Table of minimum direct gaps for crystals that contain caesium

Calculations with AM05 in SIESTA were carried out for 6 crystals that contain caesium, and the resulting minimum direct gaps are collected in the table. All structures were relaxed with r2SCAN before these calculations were carried out. No calculation is needed for the mean atomic mass, which is fixed by the formula of each crystal. Not all of these crystals are necessarily accessible in practice. Such calculations cannot show this, and some of the structures are hypothetical.

<table>
<tr><th>crystal</th><th>mean atomic mass (u)</th><th>minimum direct gap (eV)</th></tr>
<tr><td>CsP2H5O8 (P-1)</td><td>20</td><td>5.9</td></tr>
<tr><td>CsLuTi2O6 (Amm2)</td><td>50</td><td>3.0</td></tr>
<tr><td>Cs2SrV4O12 (P4/mmm)</td><td>39</td><td>2.6</td></tr>
<tr><td>Cs6Br4O (R-3c)</td><td>103</td><td>2.1</td></tr>
<tr><td>Cs2Te3 (Cmc2_1)</td><td>130</td><td>0.7</td></tr>
<tr><td>CsRbPtI6 (F-43m)</td><td>131</td><td>0.4</td></tr>
</table>

Minimum direct gap and mean atomic mass run roughly against each other: the crystals with a larger minimum direct gap mostly have a lower mean atomic mass. A counterexample is given by CsLuTi2O6 and Cs2SrV4O12. Although CsLuTi2O6 has the larger minimum direct gap (3.0 eV against 2.6 eV), a higher mean atomic mass is obtained for it (50 u against 39 u). Of all entries, CsP2H5O8 has the largest minimum direct gap, at 5.9 eV, while CsRbPtI6 has the smallest minimum direct gap, at 0.4 eV.